**Progress table: shear modulus and lattice thermal conductivity at 300 K of crystals that contain oxygen**

The table below lists the shear modulus and lattice thermal conductivity at 300 K I have calculated so far for 9 crystals that contain oxygen, using PBEsol in Quantum ESPRESSO.

| crystal | structure | shear modulus (GPa) | lattice thermal conductivity at 300 K (W/(m K)) |
|---|---|---|---|
| RbTlO2 | R-3m | 30 | 4 |
| SiO2 | I4_1/amd | 156 | 84 |
| NaScO2 | R-3m | 76 | 12 |
| MgZnO2 | P3m1 | 42 | 40 |
| CaMgO2 | R-3m | 87 | 15 |
| Mg2ZnO3 | I4/mmm | 105 | 18 |
| CaZnC2O6 | R-3 | 40 | 4 |
| Na2HgO2 | I4/mmm | 24 | 5 |
| MgZn2O3 | P3m1 | 41 | 34 |

I see a general tendency for a higher lattice thermal conductivity at 300 K to go with a higher shear modulus. The trend does not hold for MgZnO2 and CaMgO2. Although the lattice thermal conductivity at 300 K of MgZnO2 is higher (40 W/(m K) compared with 15 W/(m K)), its shear modulus of 42 GPa is lower than the 87 GPa of CaMgO2. The same kind of exception appears for MgZn2O3 and NaScO2. With 34 W/(m K), the lattice thermal conductivity at 300 K of MgZn2O3 is higher than the 12 W/(m K) of NaScO2, yet the shear modulus of MgZn2O3, 41 GPa, is lower than that of NaScO2, 76 GPa. Of the crystals in the table, SiO2 has the highest shear modulus (156 GPa) and Na2HgO2 the lowest shear modulus (24 GPa).